### Results on mean nearest-neighbour distance, bulk modulus, Young's modulus and maximum zone-centre phonon frequency without LO shift for crystals of space group Pmm2

For 9 crystals of space group Pmm2, the mean nearest-neighbour distance, bulk modulus, Young's modulus and maximum zone-centre phonon frequency without LO shift have been calculated with PET-OMat-S, using UPET. The results are collected in the table below.

| crystal | mean nearest-neighbour distance (Å) | bulk modulus (GPa) | Young's modulus (GPa) | max. phonon at Γ, no LO shift (cm⁻¹) |
|---|---|---|---|---|
| NaScBi2As2 | 2.8973 | 34 | 37.92 | 195.2 |
| Ga2In2Bi3As | 2.7598 | 35 | 45.09 | 187.2 |
| Ni3Cu2AgSn2 | 2.6388 | 125 | 97.48 | 226.7 |
| TiNi3Ru3W | 2.6136 | 239 | 299.76 | 245.8 |
| Mn2CoNi4Pt | 2.5242 | 163 | 226.03 | 268.7 |
| GaTlAsP | 2.5065 | 53 | 71.83 | 293.5 |
| Na4Co4As3P | 2.5047 | 41 | 63.70 | 358.5 |
| MoGeSnC | 2.1907 | 90 | 65.42 | 585.7 |
| TaNbV2N4 | 2.1410 | 330 | 547.39 | 707.1 |

The values of mean nearest-neighbour distance are bounded by those of NaScBi2As2 and TaNbV2N4, at 2.8973 Å and 2.1410 Å respectively. The table shows a tendency for the maximum zone-centre phonon frequency without LO shift to decrease as the mean nearest-neighbour distance increases, though not without exceptions. One departure from the trend concerns NaScBi2As2 and Ga2In2Bi3As. With a mean nearest-neighbour distance of 2.8973 Å, NaScBi2As2 lies above Ga2In2Bi3As at 2.7598 Å, but its maximum zone-centre phonon frequency without LO shift, 195.2 cm⁻¹, is higher than that of Ga2In2Bi3As, 187.2 cm⁻¹.